Calculated distance to the site's neighbours, change in volume per atom and substitution energy for point defects in crystals that contain indium

Each row below is one of 7 point defects in crystals that contain indium, with its distance to the site's neighbours, change in volume per atom and substitution energy as calculated by VASP using N12.

```
crystal      crystal structure                      defect  mean distance to neighbours (Å)  change in volume (%)  substitution energy (eV)
ScInSe2                    R3m   P-doped, cell of 28 atoms                           2.5997                  -0.8                      1.36
Ti2InN                P6_3/mmc  Se-doped, cell of 32 atoms                           2.3344                   3.9                      3.44
TaInO4                    P2/c  Zn-doped, cell of 24 atoms                           2.1309                  -1.0                      2.63
Al5InSb3As3               P3m1  Pb-doped, cell of 48 atoms                           2.7518                   1.1                      1.27
InAgO2                    R-3m  Hg-doped, cell of 28 atoms                           2.3418                   1.5                      4.35
InAs               zinc blende  Sr-doped, cell of 32 atoms                           2.9205                   2.5                      0.40
CuInS2                   P-4m2  As-doped, cell of 32 atoms                           2.4412                   0.9                      1.44
```

At the upper end of the change in volume per atom range is Se-doped Ti2InN, with 3.9 %. At the lower end is Zn-doped TaInO4, with -1.0 %. For these crystals, distance to the site's neighbours and change in volume per atom vary largely independently of each other. With a distance to the site's neighbours of 2.3344 Å for Se-doped Ti2InN and 2.3418 Å for Hg-doped InAgO2, the two are almost equal in distance to the site's neighbours. Their change in volume per atom values, 3.9 % and 1.5 %, are not.

We treat the defects as neutral and take the pure elements as the source and sink for added or removed atoms.